The table lists minimum direct gaps for 15 crystals that contain selenium, calculated with evGW@r2SCAN in VASP 6.6.1. All crystals were first relaxed with r2SCAN, and the calculations were then performed on the relaxed structures. The mean atomic mass depends only on the formula of a crystal and is therefore not part of the calculated results.

```
crystal            mean atomic mass (u)  minimum direct gap (eV)
ZnBeSe2 (Pmn2_1)                     58                      3.6
MgZnSe2 (R3m)                        62                      3.5
MgCdSeS (Pmm2)                       62                      3.4
ZnAlAsSe (R3m)                       62                      2.9
ZnBeTeSe (Pmm2)                      70                      2.9
ZnPbSe2 (Pmn2_1)                    108                      2.4
ZnCdSeS (Pmm2)                       72                      2.4
AlCdAsSe (R3m)                       73                      2.4
LaNbSe4 (I4_1/a)                     91                      2.1
CaWSe4 (I4_1/a)                      90                      1.8
TaCu3Se4 (P-43m)                     86                      1.3
AlHgAsSe (R3m)                       95                      1.2
Pb3Te2Se (I4/mmm)                   159                      0.8
CdHgSeS (Pmm2)                      106                      0.6
ZnHgSe2 (Pmn2_1)                    106                      0.6
```

Averaged over the 3 crystals that contain mercury, the minimum direct gap is 0.8 eV, while the remaining crystals average 2.5 eV. There is a general tendency for a larger minimum direct gap to go with a lower mean atomic mass. A departure from this pattern is seen for ZnPbSe2 and TaCu3Se4. Their minimum direct gaps are 2.4 eV and 1.3 eV, so ZnPbSe2 has the larger minimum direct gap, but the mean atomic masses are 108 u and 86 u, so the mean atomic mass of ZnPbSe2 is higher.